# Titanium vacancies: maximum shift of a host atom and outward shift of the neighbours

The values of maximum shift of a host atom and outward shift of the neighbours in the table come from SevenNet-0+D3(BJ) calculations in SevenNet 0.13.0 on 7 titanium vacancies.

\begin{tabular}{lrrrr}
\hline
crystal & crystal structure & defect & max. shift of a host atom (Å) & mean outward shift of neighbours (Å) \\
\hline
TiGeO4 & Cmmm & Ti vacancy, cell of 23 atoms & 0.20 & 0.10 \\
KLaTi2O6 & Amm2 & Ti vacancy, cell of 29 atoms & 0.31 & 0.11 \\
ZrHfTi2O8 & I-4m2 & Ti vacancy (site 2 of 2), cell of 35 atoms & 0.20 & 0.11 \\
BaSrTi2O6 & P4mm & Ti vacancy (site 1 of 2), cell of 29 atoms & 0.30 & 0.14 \\
TiBrN & Pmmn & Ti vacancy, cell of 23 atoms & 0.28 & 0.17 \\
Mg2TiO4 & spinel & Ti vacancy, cell of 27 atoms & 0.34 & 0.33 \\
Rb4TiSe4 & P-43m & Ti vacancy, cell of 35 atoms & 0.76 & 0.66 \\
\hline
\end{tabular}

Crystals with a larger maximum shift of a host atom mostly have a larger outward shift of the neighbours as well. The Ti vacancy in KLaTi2O6 and the Ti vacancy in TiBrN run against this tendency: the Ti vacancy in KLaTi2O6 has the larger maximum shift of a host atom of the two (0.31 Å against 0.28 Å), yet its outward shift of the neighbours, 0.11 Å, is smaller than that of the Ti vacancy in TiBrN, 0.17 Å.